Crystals of space group Cmmm compared by minimum direct gaps

Calculations with LDA, run in FLEUR MaX-R8.1, provide the minimum direct gaps of the 9 crystals of space group Cmmm in the table below. The crystal structures come from an earlier relaxation with PBE. The calculations do not produce the mean atomic mass. It follows from the formula.

| crystal | minimum direct gap (eV) | mean atomic mass (u) |
|---|---|---|
| LiTa2AgO6 | 1.6 | 57.3 |
| TiSiO4 | 1.0 | 23.3 |
| VInO4 | 0.5 | 38.3 |
| Ta2O5 | 2.7 | 63.1 |
| Mg3SnO4 | 1.3 | 32.0 |
| TiSnO4 | 1.5 | 38.4 |
| Ca3PbF8 | 5.0 | 40.0 |
| ZrSiO4 | 1.3 | 30.6 |
| ZrTiO4 | 2.1 | 33.8 |

Of all entries, Ca3PbF8 has the largest minimum direct gap, at 5.0 eV, and VInO4 the smallest minimum direct gap, at 0.5 eV. The mean atomic mass and the minimum direct gap tend to rise together: a higher mean atomic mass usually comes with a larger minimum direct gap.

Compare VInO4 with ZrSiO4: the mean atomic mass is 38.3 u for VInO4 and 30.6 u for ZrSiO4, while the minimum direct gap is 0.5 eV and 1.3 eV. So the crystal with the higher mean atomic mass here has the smaller minimum direct gap. The comparison of TiSnO4 with ZrTiO4 shows the same kind of departure. With 38.4 u against 33.8 u, TiSnO4 has the higher mean atomic mass, but its minimum direct gap of 1.5 eV is smaller than that of ZrTiO4, which is 2.1 eV.